### Crystals of space group R-3m that contain cadmium: density of states near the Fermi level and volume per atom

We ran r2SCAN calculations in VASP for 18 crystals of space group R-3m that contain cadmium and report their density of states near the Fermi level and volume per atom in the following table.

| crystal | DOS within 0.2 eV of the Fermi level (states/eV per atom) | volume per atom (Å³) |
|---|---|---|
| Ac4CdHgGe2 | 0.839 | 31.36 |
| Cd6Sb3As | 0.278 | 29.58 |
| Cd2SbBr | 0.237 | 28.24 |
| ZnCdTe2 | 0.392 | 25.79 |
| Cd5Te2Se3 | 0.198 | 25.11 |
| CdSn2As2 | 0.259 | 24.67 |
| Cd2TeS | 0.198 | 24.21 |
| Cd4SnSe5 | 0.105 | 23.81 |
| CdSnAs2 | 0.534 | 22.82 |
| Cd4SnSe3S2 | 0.102 | 22.74 |
| Cd | 0.330 | 21.93 |
| MgCd | 0.359 | 21.67 |
| CdSi2 | 0.301 | 20.20 |
| TiCd | 0.810 | 18.82 |
| CdGeN2 | 0.141 | 16.40 |
| CdSiN2 | 0.164 | 15.57 |
| CdIr4 | 0.881 | 15.10 |
| CdFe6Si | 0.600 | 12.60 |

For these crystals, knowing the volume per atom tells you little about the density of states near the Fermi level. If we take only the 3 crystals that contain silicon, the mean volume per atom is 16.12 Å³, compared with 23.48 Å³ for the remaining ones. Although the volume per atom of CdSnAs2 (22.82 Å³) is close to that of Cd4SnSe3S2 (22.74 Å³), their density of states near the Fermi level differs clearly, 0.534 states/eV per atom for CdSnAs2 and 0.102 states/eV per atom for Cd4SnSe3S2.